Listed below are 17 crystals that contain tungsten together with their density of states near the Fermi level, density and Fermi velocity, as calculated with WC using SIESTA 5.4.2. The mean atomic mass requires no calculation, since it is determined by the formula alone.

<table>
<tr><th>crystal</th><th>mean atomic mass (u)</th><th>DOS within 0.2 eV of the Fermi level (states/eV per atom)</th><th>density (g/cm³)</th><th>mean Fermi velocity (×10⁵ m/s)</th></tr>
<tr><td>HfCo2W (P4/mmm)</td><td>120.0</td><td>0.978</td><td>14.404</td><td>2.918</td></tr>
<tr><td>HfFe2W (P4/mmm)</td><td>118.5</td><td>0.779</td><td>13.867</td><td>3.135</td></tr>
<tr><td>HfNi2W (Pmmm)</td><td>119.9</td><td>0.962</td><td>14.204</td><td>3.625</td></tr>
<tr><td>HfRu2W (Pmmm)</td><td>141.1</td><td>1.020</td><td>14.884</td><td>3.728</td></tr>
<tr><td>AlNi2W (Heusler)</td><td>82.1</td><td>0.650</td><td>10.783</td><td>3.996</td></tr>
<tr><td>NiW (P4/mmm)</td><td>121.3</td><td>0.895</td><td>15.485</td><td>4.200</td></tr>
<tr><td>NbWCN (P-6m2)</td><td>75.7</td><td>0.456</td><td>10.284</td><td>5.005</td></tr>
<tr><td>AgW2 (Fmmm)</td><td>158.5</td><td>0.692</td><td>16.261</td><td>5.135</td></tr>
<tr><td>AgW3 (Cmmm)</td><td>164.8</td><td>0.627</td><td>16.992</td><td>5.293</td></tr>
<tr><td>TiWCN (R3m)</td><td>64.4</td><td>0.336</td><td>10.687</td><td>6.233</td></tr>
<tr><td>ZrWN2 (P-6m2)</td><td>75.8</td><td>0.373</td><td>9.919</td><td>6.436</td></tr>
<tr><td>WN (WC type)</td><td>98.9</td><td>0.497</td><td>16.106</td><td>7.255</td></tr>
<tr><td>WMoN2 (P-3m1)</td><td>77.0</td><td>0.439</td><td>12.826</td><td>7.418</td></tr>
<tr><td>NbW3 (Cmmm)</td><td>161.1</td><td>0.396</td><td>16.483</td><td>7.425</td></tr>
<tr><td>NbW (Cmmm)</td><td>138.4</td><td>0.601</td><td>13.857</td><td>7.667</td></tr>
<tr><td>WMo (Cmmm)</td><td>139.9</td><td>0.542</td><td>14.808</td><td>7.752</td></tr>
<tr><td>NbW (CsCl type)</td><td>138.4</td><td>0.584</td><td>13.809</td><td>8.259</td></tr>
</table>

- The highest density of states near the Fermi level in the table belongs to HfRu2W (1.020 states/eV per atom), the lowest to TiWCN (0.336 states/eV per atom).
- For most pairs of crystals, the one with the higher density of states near the Fermi level has the lower Fermi velocity.
- One counterexample is NbW (CsCl type), whose density of states near the Fermi level of 0.584 states/eV per atom is higher than that of TiWCN (0.336 states/eV per atom). Its Fermi velocity of 8.259 ×10⁵ m/s is nevertheless higher than the 6.233 ×10⁵ m/s found for TiWCN.
- A further exception is WMo against ZrWN2: its density of states near the Fermi level is higher (0.542 states/eV per atom against 0.373 states/eV per atom), yet its Fermi velocity is higher (7.752 ×10⁵ m/s against 6.436 ×10⁵ m/s).